Density of states near the Fermi level and surface energy for films that contain palladium

I calculated the density of states near the Fermi level and surface energy of 15 films that contain palladium with PBE, using GPAW, and put the results in the table below.

```
crystal	crystal structure	film	DOS within 0.2 eV of the Fermi level (states/eV per atom)	surface energy (J/m²)
AlPd(001)	P2_13	7.4 Å	0.3	1.357
PdGe(100)	Pnma	8.8 Å	0.3	1.252
Ag3Pd(100)	Pnnm	7.5 Å	0.3	0.904
Zn2AuPd(110)	Heusler	6.6 Å	0.4	0.902
PdSi(100)	Pnma	11.2 Å	0.4	1.491
Pd2SiGe(010)	Pmc2_1	12.5 Å	0.4	1.431
Au2Pd(001)	I4/mmm	17.8 Å	0.4	0.915
PdSn4(110)	Ccce	8.6 Å	0.5	0.497
PdWSi(010)	Pnma	7.3 Å	0.5	1.953
PdSn(100)	Pnma	6.2 Å	0.5	1.030
NiPdBi2(11-20)	P-3m1	4.3 Å	0.6	0.491
TiAgPd2(100)	Pmmn	9.2 Å	0.7	1.323
NiPdGe(11-20)	P3m1	4.1 Å	1.0	1.193
AuPd(11-20)	R-3m	8.6 Å	1.0	1.270
PdPt(101)	P4/mmm	11.4 Å	2.0	1.444
```

The surface energy ranges from 0.491 J/m² for NiPdBi2(11-20) up to 1.953 J/m² for PdWSi(010). The surface energy tells you little about the density of states near the Fermi level in this table. I don't see a consistent pattern. Averaged over the 3 crystals that contain silicon, the surface energy is 1.625 J/m². For the rest it is 1.048 J/m².